## Calculated volume per atom and formation energy of crystals that contain gallium

Calculations with MACE-MPA-0 in MACE gave the volume per atom and formation energy shown here. The set covers 17 crystals that contain gallium. Mean atomic mass is a property of the formula, not an output of the calculations.

```
crystal	structure	mean atomic mass (u)	volume per atom (Å³)	formation energy (eV/atom)
Al4GaAs5	R3m	55.23	23.43	-0.4607
AlGaFe2	P4/mmm	52.10	12.08	-0.1948
GaInSe3	P6_3/mmc	84.29	25.59	-0.4075
Sc3Ga2InN6	R3	39.43	13.73	-0.9882
GaNi2As	Pmn2_1	65.51	13.93	-0.3135
Ga3SbPN	Cm	62.65	19.67	-0.1514
LaGaInNi	Cmmm	95.54	22.20	-0.5279
Al2GaSb3	Cc	81.49	29.87	-0.1695
YGaO3	I4/mcm	41.33	11.34	-2.7385
Sc3Ga2InN6	Cm	39.43	11.08	-0.9390
Ga2PN	R3m	46.11	16.21	-0.2157
LiGa2Pt	Heusler	85.37	14.57	-0.6341
Al2GaInS6	R3	43.09	19.17	-0.7410
Sr4AlGa3Si4H4	P3m1	43.94	18.78	-0.4588
Al2GaN3	Immm	27.62	8.85	-0.8245
AlGaB2P4	P-42m	30.28	15.65	-0.2108
Sc3GaO6	R3	30.06	11.49	-3.2276
```

The volume per atom spans from 8.85 Å³ for Al2GaN3 to 29.87 Å³ for Al2GaSb3. In most cases, where the mean atomic mass is higher, the volume per atom is larger. Compare GaNi2As and Al2GaInS6. GaNi2As has the higher mean atomic mass, 65.51 u against 43.09 u. Its volume per atom, 13.93 Å³, is still smaller than the 19.17 Å³ of Al2GaInS6. The same break in the trend appears for LiGa2Pt and Al4GaAs5. The mean atomic mass of LiGa2Pt (85.37 u) is higher than that of Al4GaAs5 (55.23 u). Even so, the volume per atom of LiGa2Pt (14.57 Å³) is smaller than that of Al4GaAs5 (23.43 Å³).